## Crystals of space group R3m that contain sulfur: formation energy, density and mean nearest-neighbour distance

This section reports the formation energy, density and mean nearest-neighbour distance of 11 crystals of space group R3m that contain sulfur. The values were computed at the PET-OMat-S+D3(BJ) level using UPET 0.3.1. The mean atomic mass is determined by the formula and does not depend on the calculations.

```
crystal,formation energy (eV/atom),density (g/cm³),mean nearest-neighbour distance (Å),mean atomic mass (u)
Y4CdAs4S,-0.8863,4.21,2.6915,80.0
Sc4CdAs4S,-0.7846,3.81,2.5705,62.4
Al4Se3S,-0.7075,3.30,2.4205,47.1
ZnCdSeS,-0.6768,5.02,2.4116,72.2
ZnBe3Te2S2,-0.5951,4.46,2.2548,51.5
Ga4Se3S,-0.5911,4.80,2.4400,68.5
In4Se3S,-0.5130,5.31,2.6316,91.0
Cd3HgSe3S,-0.4724,5.98,2.5936,100.8
CdHgSeS,-0.3942,6.45,2.5856,106.0
Cd3HgTe3S,-0.3349,6.16,2.6655,119.1
CdHgTeS,-0.2650,6.50,2.6168,118.2
```

- The mean nearest-neighbour distance ranges from 2.2548 Å for ZnBe3Te2S2 to 2.6915 Å for Y4CdAs4S.
- Crystals with a higher mean atomic mass tend to have a larger mean nearest-neighbour distance as well.
- The tendency does not hold for CdHgSeS and Y4CdAs4S: CdHgSeS has the higher mean atomic mass, 106.0 u against 80.0 u, but a smaller mean nearest-neighbour distance, 2.5856 Å against 2.6915 Å.